Calculated band gaps, crystals that contain zinc

Below: band gaps for 16 crystals that contain zinc, as calculated with rev-vdW-DF2 in VASP. Structures used here came from an earlier relaxation with r2SCAN. The mean atomic mass was added from the formula and did not come from the calculations.

```
crystal      structure  mean atomic mass (u)  band gap (eV)
ZnPbSeS         P4/mmm                  95.9          0.000
LiZnSb          P4/nmm                  64.7          0.000
BaZn2AsP          P4mm                  74.8          0.000
Zn6SeS5           C2/m                  52.6          0.000
ZnCd2O3           C2/m                  56.4          0.000
ZnS          rock salt                  48.7          0.000
ZnCu2SnSe3S         Cm                  72.5          0.000
ZnS          NiAs type                  48.7          0.280
Zn2TeSe           P3m1                  84.3          0.399
MgZn5Te5S         P3m1                  85.1          0.553
ZnCdSe2           P3m1                  83.9          0.570
ZnPbS2            P3m1                  84.2          0.804
ZnAg2O4         I4_1/a                  49.3          0.827
MgZn3Te4          Amm2                  91.4          1.145
ZnSn2O3           C2/m                  58.5          1.341
BaZnF4          Cmc2_1                  46.5          4.637
```

The mean atomic mass and the band gap did not follow each other in any clear way here. Some of these crystals exist only on paper. Calculations of this kind gave no indication whether all of them can be made.